In what follows, 9 point defects in crystals that contain carbon are compared by their change in volume per atom, density of states near the Fermi level and distance to the site's neighbours, all calculated with PBEsol in the unnamed plane-wave code.

| crystal | crystal structure | defect | change in volume (%) | DOS within 0.4 eV of the Fermi level (states/eV per atom) | mean distance to neighbours (Å) |
|---|---|---|---|---|---|
| Sc2C | CdI2 type | 5.56% Ge | 1.9 | 0.8 | 2.5361 |
| TaMoCN | P-6m2 | O-doped, cell of 32 atoms | 0.9 | 0.5 | 2.2938 |
| Ta3Nb2VC3 | P3m1 | Hf-doped, cell of 36 atoms | 0.5 | 0.4 | 2.2297 |
| Hf8CN4 | R-3m | As-doped, cell of 26 atoms | 4.4 | 0.4 | 2.4540 |
| TaNbSi2C4 | P3m1 | B-doped, cell of 32 atoms | -2.0 | 0.3 | 1.7772 |
| WMoSi4C6 | P3m1 | Al-doped, cell of 48 atoms | 0.7 | 0.3 | 1.9951 |
| Zr2CN | R-3m | B-doped, cell of 32 atoms | 0.7 | 0.3 | 2.3396 |
| ZrHf6C4N3 | R3m | 25% B | 1.5 | 0.2 | 2.3607 |
| Si3Ge4C3 | R3m | Sb-doped, cell of 30 atoms | 4.8 | 0.2 | 2.3592 |

Broadly, the distance to the site's neighbours and the change in volume per atom move in the same direction: the larger the one, the larger the other, with some exceptions. For Sc2C with 5.56% Ge, the distance to the site's neighbours of 2.5361 Å exceeds the 2.3592 Å of Sb-doped Si3Ge4C3, yet its change in volume per atom is smaller, 1.9 % against 4.8 %, contrary to the trend.